# Values of elastic constant C12 and minimum direct gap across crystals of four elements

For this entry we calculated the elastic constant C12 and minimum direct gap of 10 crystals of four elements, using PBE as implemented in the unnamed plane-wave code. Unlike the other columns, the mean atomic mass is simply worked out from the formula.

| crystal | structure | C12 (GPa) | mean atomic mass (u) | minimum direct gap (eV) |
|---|---|---|---|---|
| MgAlInO4 | R3m | 118.5 | 32.9 | 2.7 |
| SrCaGe2O6 | P4/mmm | 101.7 | 36.9 | 1.0 |
| Cd2PbSe2S | P-3m1 | 43.2 | 103.7 | 0.9 |
| Ca4BiSbO | I4mm | 24.9 | 72.4 | 1.2 |
| Mg3HgSeS3 | P3m1 | 42.8 | 56.1 | 1.2 |
| YIn2BN4 | I4/mmm | 50.8 | 48.2 | 0.3 |
| K2CdSiSe4 | I-4 | 17.1 | 66.8 | 2.0 |
| Y2AlGaN4 | P3m1 | 85.2 | 41.3 | 1.5 |
| Mg2Cd4TeS5 | P3m1 | 37.2 | 65.5 | 0.4 |
| Li2TaSbO6 | R3 | 46.7 | 41.3 | 3.4 |

Crystals with a higher elastic constant C12 tend to have a lower mean atomic mass, though this is a tendency and not a strict rule. For Cd2PbSe2S and K2CdSiSe4 the rule breaks down. The elastic constant C12 is 43.2 GPa for Cd2PbSe2S and 17.1 GPa for K2CdSiSe4, while the mean atomic mass is 103.7 u for Cd2PbSe2S and 66.8 u for K2CdSiSe4, so the mean atomic mass of Cd2PbSe2S is higher. The 3 crystals that contain cadmium have a mean elastic constant C12 of 32.5 GPa. The others average 67.2 GPa. Not every crystal listed here need exist outside the calculation. Calculations of this kind do not show whether they can all be made, and some exist only on paper.